Crystals that contain germanium, calculated mean nearest-neighbour distance and band gap

Listed: 14 crystals that contain germanium, with their mean nearest-neighbour distance and band gap from r2SCAN+D3(BJ) calculations in the unnamed plane-wave code.

| crystal | structure | mean nearest-neighbour distance (Å) | band gap (eV) |
|---|---|---|---|
| LiGeBO4 | I-4 | 1.5826 | 5.6 |
| Ge3N4 | P31c | 1.8277 | 2.9 |
| Si4GeC5 | I-4m2 | 1.8909 | 1.7 |
| TiGeO4 | Cmmm | 1.9020 | 1.7 |
| GeO2 | CdI2 type | 1.9078 | 4.0 |
| GeSn3O8 | Cmmm | 1.9616 | 1.8 |
| SiGe3S8 | I-42m | 2.1958 | 1.5 |
| Zn2SiGeP4 | I-4 | 2.2826 | 1.4 |
| GeS2 | rutile | 2.3296 | 0.0 |
| GeSe2 | C222_1 | 2.3634 | 1.5 |
| GeAsSe | Pnna | 2.3910 | 1.9 |
| Zn2SiGeSb4 | I-4 | 2.5998 | 0.4 |
| GeSbTe3 | R-3 | 2.6559 | 0.4 |
| Tl2GeTe | I-42d | 2.7469 | 0.0 |

Range of the mean nearest-neighbour distance: from 1.5826 Å for LiGeBO4 to 2.7469 Å for Tl2GeTe. The mean nearest-neighbour distance tends to be smaller where the band gap is larger. This does not hold for GeAsSe and SiGe3S8. The band gap of GeAsSe, 1.9 eV, exceeds the 1.5 eV of SiGe3S8, but the mean nearest-neighbour distance of GeAsSe is larger: 2.3910 Å against 2.1958 Å. A further counterexample is GeO2 compared with Si4GeC5. Its band gap is larger (4.0 eV against 1.7 eV), and its mean nearest-neighbour distance is nevertheless larger (1.9078 Å against 1.8909 Å).

It remains open from these calculations whether all of these crystals can be made. Some of them are known only on paper.